Below you'll find 9 point defects in crystals that contain silicon with their distance to the site's neighbours and change in volume per atom. These are calculated values. The method was PET-MAD-S 1.6, run in UPET.

```
crystal    crystal structure                      defect  mean distance to neighbours (Å)  change in volume (%)
Mg14SiSb               P-6m2                    2.38% Li                           3.1414                  −0.4
ZrTiSi4                 Amm2  Mo-doped, cell of 30 atoms                           2.6664                  −0.3
Si5Ge5Pb2               P3m1  Sb-doped, cell of 36 atoms                           2.5500                   0.2
SiGe2Sn                 P3m1                      25% Sb                           2.6348                   0.7
La2CuSi3               P-6m2  Sr-doped, cell of 24 atoms                           3.2636                   0.7
SrAuSi3                 I4mm  Al-doped, cell of 25 atoms                           2.6271                   0.8
Si13Ge3                   Cm  Al-doped, cell of 32 atoms                           2.4122                   0.9
Cr3Si                  Pm-3n                      25% Ga                           2.5416                   1.2
Si4GeC3                P-43m   P-doped, cell of 32 atoms                           2.2651                   3.4
```

Crystals with a larger distance to the site's neighbours mostly have a smaller change in volume per atom. It is a tendency, not a strict rule. Against this, Sr-doped La2CuSi3 has a larger distance to the site's neighbours than Mo-doped ZrTiSi4 (3.2636 Å against 2.6664 Å). Its change in volume per atom, 0.7 %, is larger than that of Mo-doped ZrTiSi4, −0.3 %. The largest change in volume per atom belongs to P-doped Si4GeC3, with 3.4 %. The smallest belongs to Mg14SiSb with 2.38% Li, with −0.4 %.